Computed maximum atomic spin moment and density of states near the Fermi level for crystals that contain aluminium

The table below lists maximum atomic spin moment and density of states near the Fermi level for 11 crystals that contain aluminium, calculated with LDA in GPAW 26.7.0. Structures were not relaxed at this level but taken from a PBEsol relaxation.

\begin{tabular}{lrr}
\hline
crystal & max. spin moment of an atom (μB) & DOS within 0.2 eV of the Fermi level (states/eV per atom) \\
\hline
MnAl2Ni3 (P4/mmm) & 3.21 & 0.58 \\
AlFePtRh (Pmmm) & 2.84 & 1.00 \\
Al3FeCo2Ni2 (I4mm) & 2.62 & 0.69 \\
MnAlGe (P4/nmm) & 1.65 & 0.62 \\
AlCo3 (Fm-3m) & 1.59 & 1.34 \\
AlCoRu (Cmcm) & 1.37 & 1.06 \\
Al5CoW2 (P4/mmm) & 1.16 & 0.46 \\
AlRu3 (Fm-3m) & 0.50 & 1.21 \\
Al2CoNi3 (P4mm) & 0.06 & 1.04 \\
AlRuSb2O6 (C2/m) & 0.00 & 0.39 \\
Al4CoNiPt2 (I4mm) & 0.00 & 0.50 \\
\hline
\end{tabular}

Maximum atomic spin moment and density of states near the Fermi level show no clear relation in this table. The 3 crystals that contain ruthenium have a mean maximum atomic spin moment of 0.62 μB, the rest a mean of 1.64 μB.

Not all of these crystals are necessarily makeable. The calculations don't address that, and some exist only on paper.